Point defects in crystals that contain sulfur: distance to the site's neighbours and substitution energy

Here we collect 10 point defects in crystals that contain sulfur. For each, the distance to the site's neighbours and substitution energy were calculated with r2SCAN+D3(BJ), using the unnamed plane-wave code.

```
crystal     crystal structure                      defect  mean distance to neighbours (Å)  substitution energy (eV)
MoS2                 P6_3/mmc  Zn-doped, cell of 54 atoms                           2.4877                      5.38
SnS2                CdI2 type  Li-doped, cell of 27 atoms                           2.6015                      2.67
In2Ag2Se3S                 C2  Sb-doped, cell of 32 atoms                           2.7269                      1.99
Zn2In2S5                  R3m  Ag-doped, cell of 36 atoms                           2.4714                      1.60
WSeS                    P-6m2  Br-doped, cell of 48 atoms                           2.6332                      1.30
Al4Se3S                  P3m1  Zn-doped, cell of 32 atoms                           2.4564                      1.21
ZnIn2S4                P6_3mc  Fe-doped, cell of 42 atoms                           2.3174                      0.98
HgS               zinc blende  Ag-doped, cell of 54 atoms                           2.4973                      0.82
W2Se3S                   P3m1  Mo-doped, cell of 24 atoms                           2.4757                     −0.33
Y2CS                     R-3m   P-doped, cell of 28 atoms                           2.7050                     −2.29
```

Sb-doped In2Ag2Se3S has the largest distance to the site's neighbours of the table, 2.7269 Å. At the other end is Fe-doped ZnIn2S4, with 2.3174 Å. For this set of crystals, the substitution energy and the distance to the site's neighbours vary without any clear link between them.